## Surface energy, ionisation energy and band gap across a set of films that contain aluminium

This table covers 13 films that contain aluminium. For each crystal it gives surface energy, ionisation energy and band gap. The values come from PBEsol calculations run in Quantum ESPRESSO.

```
crystal	crystal structure	film	surface energy (J/m²)	ionisation energy (eV)	band gap (eV)
GaAl3N4(100)	Pmn2_1	4.7 Å	2.4	5.49	1.847
InAlN2(100)	Pmn2_1	6.6 Å	1.6	5.58	1.294
ScAlN2(001)	I4_1/amd	8.3 Å	1.6	3.85	1.254
Al2GaAs2P(010)	Imm2	5.9 Å	0.9	5.34	0.356
Al4InP5(11-20)	R3m	7.8 Å	0.9	5.67	1.288
GaAlAs2(11-20)	R3m	10.0 Å	0.8	5.13	0.649
CaLiAlF6(11-20)	P312	10.0 Å	0.7	8.53	6.343
AlGaIn3P5(11-20)	R3m	8.1 Å	0.7	5.40	1.294
AlIn3P4(11-20)	P3m1	6.1 Å	0.7	5.57	1.179
AlIn4As5(11-20)	R3m	6.4 Å	0.6	5.04	0.381
Al2In3As5(100)	Imm2	4.2 Å	0.5	5.34	1.596
AlInBiP(11-20)	R3m	8.6 Å	0.5	4.72	0.802
AlGaAsN(11-20)	R3m	3.6 Å	0.3	5.65	2.121
```

In this table, a higher ionisation energy tends to go with a larger band gap. The tendency has exceptions. Al2GaAs2P(010) and ScAlN2(001) are an example of an exception. Although the ionisation energy of Al2GaAs2P(010) is higher, at 5.34 eV against 3.85 eV, its band gap is smaller, at 0.356 eV against 1.254 eV. The band gap ranges from 0.356 eV for Al2GaAs2P(010) to 6.343 eV for CaLiAlF6(11-20).